The following table collects calculated gap between filled and empty levels and defect formation energy for 11 point defects in crystals that contain sulfur. We obtain them with rev-vdW-DF2 in Quantum ESPRESSO 7.5.

```
crystal,crystal structure,defect,gap between filled and empty levels (eV),defect formation energy (eV)
BiSbTe2S,Cm,"Sb vacancy (3-fold site), cell of 29 atoms",0.00,1.664
Mo4Te5SeS2,Pm,"Te vacancy (site 4 of 5), cell of 23 atoms",0.00,2.334
PdSeS,P2_1/c,"Pd vacancy (site 1 of 2), cell of 23 atoms",0.00,1.363
WMoTe2S2,P3m1,"Mo-on-W antisite (next to 6 Te), cell of 36 atoms",0.00,-0.617
Mo2Te2SeS,P3m1,"Te vacancy (site 2 of 2), cell of 23 atoms",0.14,2.226
PdPtSe2S2,P-1,"Se-on-Pt antisite (site 2 of 2), cell of 24 atoms",0.23,1.615
WSeS,P-6m2,"S vacancy, cell of 23 atoms",0.27,3.657
GeSb2S4,R3m,"S vacancy (site 2 of 4), cell of 27 atoms",0.34,1.465
MoSeS,P-6m2,"Se-on-S antisite, +2% biaxial strain in the (0001) plane, cell of 24 atoms",0.50,0.440
WS2,P6_3/mmc,"S interstitial, cell of 25 atoms",0.80,4.270
Ge2SeS,Pmn2_1,"Se-on-S antisite, cell of 32 atoms",0.84,0.258
```

We find no clear pattern between the gap between filled and empty levels and the defect formation energy in these crystals. The 4 crystals that contain tellurium have a mean gap between filled and empty levels of 0.04 eV, the others a mean of 0.43 eV.